## Calculated density, shear modulus, Debye temperature and elastic constant C33 for crystals of space group P6/mmm

The table lists density, shear modulus, Debye temperature and elastic constant C33 for 10 crystals of space group P6/mmm. All values were calculated at the SevenNet-l3i5 level with SevenNet 0.13.0.

| crystal | density (g/cm³) | shear modulus (GPa) | elastic Debye temperature (K) | C33 (GPa) |
|---|---|---|---|---|
| InNi3Sn2 | 8.3 | 35 | 264.07 | 198 |
| TiAl6Co6 | 5.6 | 71 | 505.37 | 331 |
| LaFe3Si2 | 6.8 | 45 | 351.15 | 153 |
| Ni3Sn2Sb | 8.3 | 30 | 242.94 | 165 |
| FeCoSn2 | 8.3 | 39 | 278.44 | 187 |
| Ni3CuSn2 | 8.0 | 35 | 277.08 | 231 |
| TiB2 | 4.5 | 180 | 1018.09 | 349 |
| MnB2 | 5.7 | 60 | 561.03 | 170 |
| IrPb | 15.0 | 28 | 165.25 | 135 |
| SrHfCu10 | 8.4 | 36 | 282.50 | 180 |

The largest value of density belongs to IrPb (15.0 g/cm³), the smallest to TiB2 (4.5 g/cm³). In most cases, the higher the density, the lower the shear modulus. The tendency does not hold for FeCoSn2 compared with Ni3CuSn2. Although FeCoSn2 has the higher density (8.3 g/cm³, against 8.0 g/cm³ for Ni3CuSn2), its shear modulus of 39 GPa is higher than the 35 GPa of Ni3CuSn2.